Using MACE-MPA-0 as implemented in MACE 0.3.16, the Debye temperature, minimum optical phonon frequency and shear modulus were calculated for 15 crystals of space group Pm that contain tin. The results are shown below.

| crystal | elastic Debye temperature (K) | min. optical phonon at Γ (cm⁻¹) | shear modulus (GPa) |
|---|---|---|---|
| CoNi2Cu3Sn2 | 307.04 | 77.1 | 44.30 |
| Mn3Ni3Sn2 | 322.38 | 63.9 | 46.45 |
| ZnCdSn2O4 | 209.30 | 49.1 | 15.25 |
| AlCu3Ag3Sn | 213.39 | 68.7 | 21.86 |
| Si2GeSnO8 | 790.42 | 152.3 | 140.23 |
| CoNi3Cu2Sn2 | 329.13 | 84.7 | 50.88 |
| Si4Sn3C | 287.36 | 57.0 | 26.17 |
| Ag2PdSn | 182.82 | 39.3 | 20.53 |
| MgZn2SnO4 | 273.61 | 70.3 | 19.22 |
| Si2SnPbO8 | 581.68 | 98.4 | 98.42 |
| NaLiLa2Sn4O12 | 481.37 | 95.7 | 72.50 |
| Ni3Au3Sn2 | 171.31 | 27.1 | 21.18 |
| NiCu4AgSn2 | 257.23 | 76.9 | 32.65 |
| Ni4SiSn3 | 270.81 | 83.0 | 33.59 |
| SiGeSn2 | 219.72 | 35.0 | 19.98 |

- On the whole, a higher Debye temperature goes with a higher minimum optical phonon frequency in this table.
- Not every pair follows this. Although Mn3Ni3Sn2 has a higher Debye temperature than Ni4SiSn3 (322.38 K against 270.81 K), its minimum optical phonon frequency is lower (63.9 cm⁻¹ against 83.0 cm⁻¹).
- Splitting the table helps: the 5 crystals that contain oxygen average 93.2 cm⁻¹ in minimum optical phonon frequency, while the others average 61.3 cm⁻¹.